### Product of resistivity and mean free path, volume per atom and density of states near the Fermi level for a set of crystals that contain lanthanum

We calculate the product of resistivity and mean free path, volume per atom and density of states near the Fermi level of 11 crystals that contain lanthanum. We use r2SCAN and run the calculations in the unnamed code. The table below shows the results.

| crystal | structure | resistivity × mean free path (×10⁻¹⁶ Ω m²) | volume per atom (Å³) | DOS within 0.2 eV of the Fermi level (states/eV per atom) |
|---|---|---|---|---|
| LaNi2B2C | I4/mmm | 12.351 | 11.63 | 0.4 |
| LaN2 | I4/mmm | 9.167 | 14.46 | 0.6 |
| LaN2 | fluorite | 6.622 | 16.57 | 1.4 |
| LaC2 | I4/mmm | 12.742 | 17.13 | 0.3 |
| LaRu2Ge2 | I4/mmm | 17.443 | 18.82 | 0.4 |
| LaNi | Cmcm | 11.656 | 22.72 | 0.8 |
| LaGaRu | P4/nmm | 38.677 | 22.96 | 0.4 |
| LaCd2Ge2 | P-3m1 | 16.119 | 25.04 | 0.5 |
| La2ZnSi | Amm2 | 33.660 | 26.70 | 0.8 |
| La2CdCu | P4/mmm | 14.705 | 27.07 | 0.9 |
| La3InN | Pm-3m | 25.170 | 27.15 | 0.4 |

Crystals with a larger volume per atom mostly have a larger product of resistivity and mean free path as well. An exception is La2CdCu against LaGaRu. Its volume per atom is larger (27.07 Å³ against 22.96 Å³), yet its product of resistivity and mean free path is smaller (14.705 ×10⁻¹⁶ Ω m² against 38.677 ×10⁻¹⁶ Ω m²).